Results for crystals that contain manganese: maximum atomic spin moment and band gap on the k-point mesh

For 8 crystals that contain manganese, the maximum atomic spin moment and band gap on the k-point mesh were calculated with r2SCAN using VASP, and the results are collected in the table below. The crystal structures had been relaxed with PBE+U before these calculations were carried out. Zero stands for any gap under 0.1 eV. Unlike the other columns, the mean atomic mass was not calculated. It is fixed by the formula of each crystal.

```
crystal	structure	max. spin moment of an atom (μB)	gap on the k-point mesh (eV)	mean atomic mass (u)
MnFe2AsO6	R3	4.49	0.0	33.8
MgMn4O9	P4/n	3.48	0.0	27.7
Na4Mn3ZnF12	Im-3m	4.60	1.5	27.5
MnAgRhO4	Imma	3.66	0.0	47.1
Hf2MnAg2F14	C2/m	4.32	0.0	47.0
HfMnCu2F8	I-4	4.65	0.8	42.7
MnFe2Cu3O6	P-1	4.33	0.0	37.8
K6TiMn2F18	P-3m1	2.83	3.3	27.2
```

The mean atomic mass and the maximum atomic spin moment do not appear to be related in any clear way for these crystals. The largest maximum atomic spin moment here is that of HfMnCu2F8, 4.65 μB, and the smallest is found for K6TiMn2F18, 2.83 μB. Although the mean atomic mass of Na4Mn3ZnF12 (27.5 u) is almost equal to that of K6TiMn2F18 (27.2 u), their maximum atomic spin moments differ clearly, at 4.60 μB and 2.83 μB.